For 10 crystals that contain copper, the table gives the effective electron mass and minimum direct gap obtained from TASK calculations in VASP 6.6.1. The crystal structures had been relaxed with r2SCAN before these calculations.

```
crystal     structure  electron mass (mₑ)  minimum direct gap (eV)
ScZnCuSe3          Cm                1.12                    1.702
Ba2CuO2F         R-3m                1.12                    3.199
CuCNO          P6_3mc                0.68                    2.619
Cu2B2SeS3          C2                0.42                    2.169
Al3CuP2Se2      P-4m2                0.41                    1.547
Cu4SiGeS6          P1                0.36                    1.111
CuSiAsS           R3m                0.27                    1.145
CuSiBiS           R3m                0.21                    1.155
ZnAlCuSe3          Cm                0.19                    1.864
ZnInCuSe3          Cm                0.12                    0.690
```

In general, a larger minimum direct gap goes with a larger effective electron mass in this table. Compare ZnAlCuSe3 and Cu4SiGeS6. Although the minimum direct gap of ZnAlCuSe3 is larger (1.864 eV against 1.111 eV), its effective electron mass (0.19 mₑ) is smaller than the 0.36 mₑ of Cu4SiGeS6. The 3 crystals that contain silicon have a mean minimum direct gap of 1.137 eV, the others one of 1.970 eV.